The mean nearest-neighbour distance and lattice parameter c shown for these 6 crystals of space group Pmn2_1 are calculated values, obtained with PBEsol+D3(BJ) in GPAW.

| crystal | mean nearest-neighbour distance (Å) | c (Å) |
|---|---|---|
| AlHO2 | 1.3586 | 4.694 |
| SnGeSiC | 2.0689 | 5.234 |
| Al2AsP | 2.3728 | 5.524 |
| Ga2AsP | 2.3746 | 5.535 |
| Ga2SbAs | 2.4807 | 5.809 |
| In2AsP | 2.5387 | 5.900 |

Sort the rows by mean nearest-neighbour distance or by lattice parameter c, and the sequence comes out identical either way. Replacing one element, step by step, by the one below it in the same group raises the mean nearest-neighbour distance throughout: Al2AsP 2.3728 Å, Ga2AsP 2.3746 Å, In2AsP 2.5387 Å. Across the table, mean nearest-neighbour distances run from 1.3586 Å for AlHO2 to 2.5387 Å for In2AsP.